## Crystals that contain nitrogen and their volume per atom and longitudinal speed of sound

The table that follows gathers 14 crystals that contain nitrogen together with their volume per atom and longitudinal speed of sound. The values are not measured but calculated, with SevenNet-0 as implemented in SevenNet 0.13.0.

```
crystal          volume per atom (Å³)  longitudinal speed of sound (km/s)
Hf5GeN8 (Pm)                     15.3                               4.614
HfMoN2 (P-3m1)                   10.9                               5.793
Zr2SeN (R-3m)                    16.3                               5.820
Y3In2N5 (Immm)                   14.2                               6.300
V3CdN (Pm-3m)                    12.7                               6.343
YScGaN3 (Imm2)                   12.2                               7.019
MgGeN2 (P2_1/c)                  12.6                               7.159
HfTi2N3 (Immm)                   10.4                               7.206
Zr4CN3 (C2/m)                    12.5                               7.468
MgGeN2 (I-42d)                   12.1                               7.538
Nb2CN (P4/mmm)                   11.2                               7.707
Nb2CN (Imm2)                     11.5                               7.736
Ti5Cr2N7 (C2/m)                   9.4                               7.915
Ti2NbN3 (P-3m1)                  10.1                               7.953
```

Looking down the table, I see that the crystals with a higher longitudinal speed of sound mostly show a smaller volume per atom. Consider MgGeN2 (P2_1/c) and HfMoN2. The longitudinal speed of sound is 7.159 km/s for MgGeN2 (P2_1/c) and 5.793 km/s for HfMoN2, so MgGeN2 (P2_1/c) has the higher longitudinal speed of sound. Its volume per atom, however, is larger: 12.6 Å³, as against 10.9 Å³. I find another exception in Nb2CN (Imm2) and HfTi2N3. With a longitudinal speed of sound of 7.736 km/s, Nb2CN (Imm2) exceeds HfTi2N3 (7.206 km/s), but the volume per atom of Nb2CN (Imm2), 11.5 Å³, is larger than the 10.4 Å³ found for HfTi2N3.